# Calculated band gaps of crystals of three elements

For 12 crystals of three elements, the table shows the band gaps. These were obtained from AM05 calculations in Quantum ESPRESSO 7.5. Before these calculations, the structures were relaxed with HSE06. The mean atomic mass follows directly from the formula. No calculation is needed for it.

```
crystal	structure	band gap (eV)	mean atomic mass (u)
Sc2Ge2O7	C2/m	4.5	32
CaGeO3	cubic perovskite	0.9	32
ZnGeO3	R3c	1.8	37
Sc2Sn2O7	C2/m	3.0	40
SrGeO3	cubic perovskite	0.2	42
ScInN2	P-6m2	0.3	47
ScInN2	P3m1	0.8	47
SbNO	I2_12_12_1	1.3	51
CdSnO3	R3c	0.8	56
AgGaS2	I-42d	1.0	60
RePbF6	R-3m	1.2	63
LaAgO2	R-3m	2.9	70
```

Of all crystals in the table, Sc2Ge2O7 has the largest band gap, at 4.5 eV. The smallest band gap belongs to SrGeO3, at 0.2 eV. The mean atomic mass does not follow the band gap in any clear way in this table.

Measured band gaps are usually larger than those from AM05.